**Calculated values of surface energy, band gap, mean nearest-neighbour distance and ionisation energy for a set of films that contain aluminium**

For this table we calculated the surface energy, band gap, mean nearest-neighbour distance and ionisation energy of 13 films that contain aluminium, using HSE06 as implemented in VASP.

| crystal | crystal structure | film | surface energy (J/m²) | band gap (eV) | mean nearest-neighbour distance (Å) | ionisation energy (eV) |
|---|---|---|---|---|---|---|
| AlBN2(11-20) | R3m | 8.5 Å | 1.275 | 3.766 | 1.589 | 5.8 |
| AlBPN(11-20) | P3m1 | 9.5 Å | 1.377 | 2.415 | 1.712 | 5.5 |
| NbAlO4(010) | P2_12_12 | 7.4 Å | 1.279 | 3.917 | 1.856 | 7.5 |
| InAlN2(010) | Pna2_1 | 6.6 Å | 1.862 | 2.436 | 1.890 | 6.2 |
| CaAl2O4(010) | P2_1/m | 5.7 Å | 1.018 | 5.178 | 1.924 | 6.4 |
| Al2BAs3(010) | Imm2 | 5.7 Å | 1.114 | 0.684 | 2.243 | 4.9 |
| Al2AsP(100) | Pmn2_1 | 3.9 Å | 0.684 | 2.875 | 2.318 | 6.3 |
| AlInP2(110) | I-42d | 4.0 Å | 0.663 | 2.801 | 2.343 | 6.2 |
| AlGa2As2P(010) | Imm2 | 11.9 Å | 0.657 | 1.621 | 2.387 | 5.6 |
| ZnAlAsSe(11-20) | R3m | 6.0 Å | 0.628 | 1.774 | 2.407 | 6.0 |
| AlCdAsSe(11-20) | R3m | 4.1 Å | 0.402 | 2.956 | 2.429 | 6.2 |
| Al4Sb2AsP(010) | Cm | 6.2 Å | 0.735 | 0.760 | 2.448 | 5.6 |
| AlInAs2(11-20) | P3m1 | 12.4 Å | 0.536 | 1.781 | 2.489 | 5.5 |

Of all entries, AlCdAsSe(11-20) has the lowest surface energy and InAlN2(010) the highest, at 0.402 J/m² and 1.862 J/m² respectively. Looking at mean nearest-neighbour distance and surface energy side by side, most crystals with a larger mean nearest-neighbour distance show a lower surface energy. The trend does not hold for InAlN2(010) and AlBN2(11-20). InAlN2(010) has a larger mean nearest-neighbour distance than AlBN2(11-20) (1.890 Å and 1.589 Å). Its surface energy of 1.862 J/m² is still higher than the 1.275 J/m² of AlBN2(11-20). For InAlN2(010) and CaAl2O4(010) the mean nearest-neighbour distance is almost the same (1.890 Å versus 1.924 Å), yet the surface energy of InAlN2(010) is 1.862 J/m² and that of CaAl2O4(010) is 1.018 J/m². Averaged over the 3 crystals that contain nitrogen, the surface energy is 1.505 J/m². For the remaining crystals it is 0.772 J/m².